**Calculated density of states near the Fermi level and net spin moment per atom of crystals that contain mercury**

This page collects calculated density of states near the Fermi level and net spin moment per atom for 9 crystals that contain mercury. The calculations used PBE as implemented in Quantum ESPRESSO 7.5.

| crystal | DOS within 0.2 eV of the Fermi level (states/eV per atom) | net moment per atom (μB) |
|---|---|---|
| Rb2CrHgF6 (Fm-3m) | 0.88 | 0.21 |
| CoHgPb4 (I422) | 0.94 | 0.23 |
| CuHg2Ru (P4/mmm) | 0.71 | 0.27 |
| CoCuHg2 (P4/mmm) | 1.07 | 0.34 |
| MgVHg6 (P-6m2) | 0.65 | 0.40 |
| Mn2Al4NiHg (Pmmm) | 0.48 | 0.54 |
| Fe3Ni4Hg (Pmmm) | 0.80 | 1.30 |
| Fe3HgC (Pm-3m) | 1.12 | 1.31 |
| Mn6Hg2CN (P4/mmm) | 0.65 | 1.87 |

Across the table the density of states near the Fermi level ranges from 0.48 states/eV per atom for Mn2Al4NiHg to 1.12 states/eV per atom for Fe3HgC. In this set, the density of states near the Fermi level does not follow the net spin moment per atom in any clear way. Fe3Ni4Hg and Fe3HgC have nearly the same net spin moment per atom (1.30 μB and 1.31 μB) but clearly different densities of states near the Fermi level (0.80 states/eV per atom and 1.12 states/eV per atom).